Table of maximum shift of a host atom, gap between filled and empty levels and outward shift of the neighbours for chlorine vacancies

Calculated values of maximum shift of a host atom, gap between filled and empty levels and outward shift of the neighbours for 10 chlorine vacancies follow. All runs used PBEsol in VASP.

```
crystal       crystal structure                                      defect  max. shift of a host atom (Å)  gap between filled and empty levels (eV)  mean outward shift of neighbours (Å)
CaCl2                      Pnnm                Cl vacancy, cell of 23 atoms                            0.1                                     0.679                                 -0.09
Rb2PtCl6                  Fm-3m                Cl vacancy, cell of 35 atoms                            0.2                                     0.561                                 -0.03
Cs2TeCl6                  Fm-3m                Cl vacancy, cell of 35 atoms                            0.2                                     0.520                                 -0.23
NaClO4                     Cmcm                Cl vacancy, cell of 35 atoms                            1.0                                     0.381                                 -0.22
K5ICl4                     R-3m  Cl vacancy (site 1 of 2), cell of 29 atoms                            0.1                                     0.132                                  0.05
K2BrCl                     R-3m                Cl vacancy, cell of 27 atoms                            0.1                                     0.117                                  0.05
Cs2Ge2Br3Cl3                 Cm  Cl vacancy (1-fold site), cell of 29 atoms                            0.6                                     0.020                                 -0.57
KCdCl3         cubic perovskite                Cl vacancy, cell of 39 atoms                            0.4                                     0.000                                  0.06
K4Na4AsPCl2                  Pm  Cl vacancy (site 2 of 2), cell of 23 atoms                            0.1                                     0.000                                  0.05
AgCl                  rock salt                Cl vacancy, cell of 31 atoms                            0.7                                     0.000                                 -0.72
```

Knowing the maximum shift of a host atom of a crystal in this table says little about its gap between filled and empty levels. Mean gap between filled and empty levels: 0.062 eV for the 4 crystals that contain potassium, 0.360 eV for the rest.